Below you will find Fermi velocity, net spin moment per atom and degree of spin polarisation near the Fermi level of 7 crystals of two elements. The numbers come from BLYP calculations run in VASP 6.6.1. All structures used here come from an earlier relaxation with PBEsol.

<table>
<tr><th>crystal</th><th>mean Fermi velocity (×10⁵ m/s)</th><th>net moment per atom (μB)</th><th>degree of spin polarisation (%)</th></tr>
<tr><td>FeNi (P4/mmm)</td><td>4.50</td><td>1.550</td><td>30.0</td></tr>
<tr><td>CrTe (NiAs type)</td><td>3.37</td><td>1.651</td><td>36.0</td></tr>
<tr><td>AuIr (WC type)</td><td>3.31</td><td>0.172</td><td>6.9</td></tr>
<tr><td>Co3Rh (Cu3Au type)</td><td>3.04</td><td>1.337</td><td>39.3</td></tr>
<tr><td>MnZn (CsCl type)</td><td>2.95</td><td>1.369</td><td>63.6</td></tr>
<tr><td>FeGe (P6_3/mmc)</td><td>2.58</td><td>0.877</td><td>60.1</td></tr>
<tr><td>FeGe (zinc blende)</td><td>1.82</td><td>0.762</td><td>72.0</td></tr>
</table>

Of all the crystals listed, FeNi has the highest Fermi velocity (4.50 ×10⁵ m/s) and FeGe (zinc blende) the lowest (1.82 ×10⁵ m/s). In most cases a higher Fermi velocity goes along with a lower degree of spin polarisation near the Fermi level. Compare FeNi with AuIr: FeNi has the higher Fermi velocity, 4.50 ×10⁵ m/s against 3.31 ×10⁵ m/s, and still its degree of spin polarisation near the Fermi level is higher, 30.0 % against 6.9 %. Although CrTe and AuIr nearly match in Fermi velocity, at 3.37 ×10⁵ m/s and 3.31 ×10⁵ m/s, they are well apart in degree of spin polarisation near the Fermi level, at 36.0 % and 6.9 %.